Calculations with PBEsol in VASP supplied the volume per atom and lattice parameter c of the 6 crystals of space group I4_1md that contain phosphorus shown in the table.

```
crystal  volume per atom (Å³)   c (Å)
BaInP                  29.131  15.092
LaIrP                  20.087  14.208
NbP                    15.533  11.282
TaP                    15.463  11.279
MoP                    14.183  11.113
WP                     14.307  11.105
```

The volume per atom is largest for BaInP, with 29.131 Å³, and smallest for MoP, with 14.183 Å³. Crystals with a larger volume per atom generally have a larger lattice parameter c as well. Take WP and MoP. The volume per atom of WP is larger, 14.307 Å³ against 14.183 Å³, but its lattice parameter c, 11.105 Å, is smaller than that of MoP, 11.113 Å.